Change in volume per atom and distance to the site's neighbours of point defects in crystals that contain boron

Calculated quantities: change in volume per atom and distance to the site's neighbours. Set: 14 point defects in crystals that contain boron. Method: PET-MAD-S 1.6. Program: UPET 0.3.1.

| crystal | crystal structure | defect | change in volume (%) | mean distance to neighbours (Å) |
|---|---|---|---|---|
| OsB2 | Pmmn | 25% C | -1.9 | 1.62 |
| B13C2 | R-3m | Cl-doped, cell of 30 atoms | 3.3 | 1.80 |
| B3PN2 | Cm | Ge-doped, cell of 36 atoms | 4.9 | 1.81 |
| InBAsN | P3m1 | 25% S | 6.8 | 1.92 |
| AgBF5 | P4/n | 10% O | -1.5 | 1.95 |
| ReB2 | P6_3/mmc | 6.25% P | 3.3 | 1.97 |
| LaNiBN | P4/nmm | 12.5% S | 3.7 | 2.03 |
| B2SbAs | R3m | 14.3% S | -0.9 | 2.09 |
| AlBAs2 | I2_12_12_1 | Se-doped, cell of 32 atoms | 0.3 | 2.27 |
| Al3B5As8 | Cm | 20% Si | 5.2 | 2.31 |
| ScB2 | P6/mmm | Lu-doped, cell of 54 atoms | 0.6 | 2.55 |
| Mo4BP2C | P-3m1 | Cl-doped, cell of 32 atoms | 1.0 | 2.69 |
| YB6 | Pm-3m | Ca-doped, cell of 28 atoms | 1.1 | 3.00 |
| LaB6 | Pm-3m | Ca-doped, cell of 28 atoms | -0.5 | 3.06 |

The largest value of distance to the site's neighbours is found for Ca-doped LaB6, the smallest for OsB2 with 25% C. The two values are 3.06 Å and 1.62 Å. No clear relation between distance to the site's neighbours and change in volume per atom is seen in this table. A close match in distance to the site's neighbours between InBAsN with 25% S and AgBF5 with 10% O (1.92 Å, 1.95 Å) is accompanied by a clear difference in change in volume per atom (6.8 %, -1.5 %).